# Net spin moment per atom and degree of spin polarisation near the Fermi level in a set of crystals that contain oxygen

All values in the table are calculated results: the net spin moment per atom and degree of spin polarisation near the Fermi level of 6 crystals that contain oxygen, obtained with rVV10 in VASP 6.6.1. The structures we used were relaxed beforehand with a different method, PBE.

| crystal | structure | net moment per atom (μB) | degree of spin polarisation (%) |
|---|---|---|---|
| GaInCuO4 | R3m | 0.15 | 86.15 |
| Sr2Ni2O5 | P4/mmm | 0.33 | 84.61 |
| MnPtO4 | Cmmm | 0.51 | 17.96 |
| Sr2Co2O5 | P4/mmm | 0.56 | 86.66 |
| GaInFeO4 | R3m | 0.59 | 92.92 |
| Sr2Fe2O5 | P4/mmm | 0.78 | 73.71 |

We looked for a link between the net spin moment per atom and the degree of spin polarisation near the Fermi level, but in this table there is no clear one. The highest degree of spin polarisation near the Fermi level we found belongs to GaInFeO4, at 92.92 %. The lowest belongs to MnPtO4, at 17.96 %.